## Films that contain arsenic and their computed minimum direct gap, electron affinity and ionisation energy

These are my r2SCAN+D3(BJ) results from VASP for 7 films that contain arsenic, listing the minimum direct gap, electron affinity and ionisation energy of each. I took the crystal structures from an earlier relaxation with PBE and did not relax them again.

```
crystal           crystal structure                    film  minimum direct gap (eV)  electron affinity (eV)  ionisation energy (eV)
In2SbAs(110)                      –  9 Å, As at the surface                      0.8                   4.160                     4.9
Al4SbAsP2(11-20)                R3m                  10.1 Å                      1.1                   4.516                     5.2
TlAs(110)                         –  9 Å, As at the surface                      0.4                   4.491                     4.9
AlAs(10-10)                wurtzite                   7.0 Å                      2.1                   3.747                     5.7
Li3As(11-20)                 P6/mmm                   9.0 Å                      1.6                   2.734                     4.2
Ga3SbAsP(010)                    Cm                   6.2 Å                      0.9                   4.706                     5.2
In2AsP(11-20)                   R3m                   8.6 Å                      1.3                   4.015                     5.3
```

Crystals with a larger minimum direct gap mostly have a smaller electron affinity, though not in every case. I'd point to Al4SbAsP2(11-20) and In2SbAs(110) as one exception. The minimum direct gap is 1.1 eV for Al4SbAsP2(11-20) and 0.8 eV for In2SbAs(110), while the electron affinity is 4.516 eV for Al4SbAsP2(11-20) and 4.160 eV for In2SbAs(110), so the electron affinity of Al4SbAsP2(11-20) is larger despite its larger minimum direct gap. Likewise, Ga3SbAsP(010) has a larger minimum direct gap than TlAs(110) (0.9 eV compared with 0.4 eV), and still its electron affinity is larger, at 4.706 eV compared with 4.491 eV. Of all the entries, AlAs(10-10) comes out with the largest minimum direct gap (2.1 eV), while the smallest minimum direct gap belongs to TlAs(110) (0.4 eV).